Table of maximum atomic spin moments for crystals of three elements

For 9 crystals of three elements I ran SCAN calculations in VASP. The table shows the resulting maximum atomic spin moments. The structures were relaxed beforehand with PBE, not with the method used for these values. The average atomic mass is fixed by the formula, so it doesn't depend on the calculations.

```
crystal   structure  mean atomic mass (u)  max. spin moment of an atom (μB)
HfV3O8         P2/m                    38                             1.159
KFeS2          C2/c                    40                             3.253
Co3Ni5B4       Amm2                    43                             1.397
VWO4         Pmn2_1                    50                             1.659
CrIrO4         Cmmm                    51                             2.413
TiBrCl       P4/nmm                    54                             1.686
MnPd6O8       Fm-3m                    55                             2.816
FeBrCl       P4/nmm                    57                             3.620
Ga2FeTe4      P-42m                   101                             3.285
```

In general, the maximum atomic spin moment and the mean atomic mass go up together here. Where the maximum atomic spin moment is larger, the mean atomic mass tends to be higher too. One case that doesn't fit is KFeS2 compared with TiBrCl. The maximum atomic spin moment of KFeS2 is 3.253 μB and that of TiBrCl is 1.686 μB, but the mean atomic mass of KFeS2 (40 u) is lower than the 54 u of TiBrCl. Taking only the 3 crystals that contain iron, the average maximum atomic spin moment is 3.386 μB. The remaining crystals average 1.855 μB.